Computed density and volume per atom of crystals of two elements

For 14 crystals of two elements, the table gives the density and volume per atom, as calculated with r2SCAN+D4 in VASP. The mean atomic mass follows directly from the formula and was not calculated.

```
crystal             mean atomic mass (u)  density (g/cm³)  volume per atom (Å³)
RbBr (rock salt)                   82.69              3.3                 41.05
CaI (WC type)                      83.49              4.2                 32.82
SnTe (rock salt)                  123.16              6.4                 31.99
PbSe (rock salt)                  143.09              8.2                 29.10
HgTe (Cmcm)                       164.09              9.4                 28.89
CdSe (wurtzite)                    95.69              5.6                 28.62
Na3Ga (Fm-3m)                      34.67              2.2                 26.73
ScAl3 (Cu3Au type)                 31.48              3.1                 16.86
NbRu (P4/mmm)                      96.99             10.2                 15.72
Ta2N (CdI2 type)                  125.30             15.6                 13.34
HfN (rock salt)                    96.25             14.0                 11.41
TcN2 (fluorite)                    41.67              7.4                  9.37
BN (Fmm2)                          12.41              2.3                  8.99
BN (P6_3/mmc)                      12.41              2.3                  8.91
```

Density: maximum 15.6 g/cm³ (Ta2N), minimum 2.2 g/cm³ (Na3Ga). Mean atomic mass and density mostly rise together: a higher mean atomic mass usually means a higher density.

This does not hold for PbSe and HfN. The mean atomic mass of PbSe, 143.09 u, exceeds the 96.25 u of HfN, but the density of PbSe is lower: 8.2 g/cm³ against 14.0 g/cm³. PbSe is less dense than HfN because its atoms occupy more space (29.10 Å³ against 11.41 Å³ per atom). This outweighs the higher mean atomic mass of PbSe. The tendency fails for CaI and TcN2 too: with 83.49 u against 41.67 u, CaI has the higher mean atomic mass, but with 4.2 g/cm³ against 7.4 g/cm³, its density is lower than that of TcN2. Density is mean atomic mass over volume per atom. For CaI the denominator is 32.82 Å³, for TcN2 it is 9.37 Å³, and this difference outweighs the heavier atoms of CaI. Hence CaI is less dense than TcN2.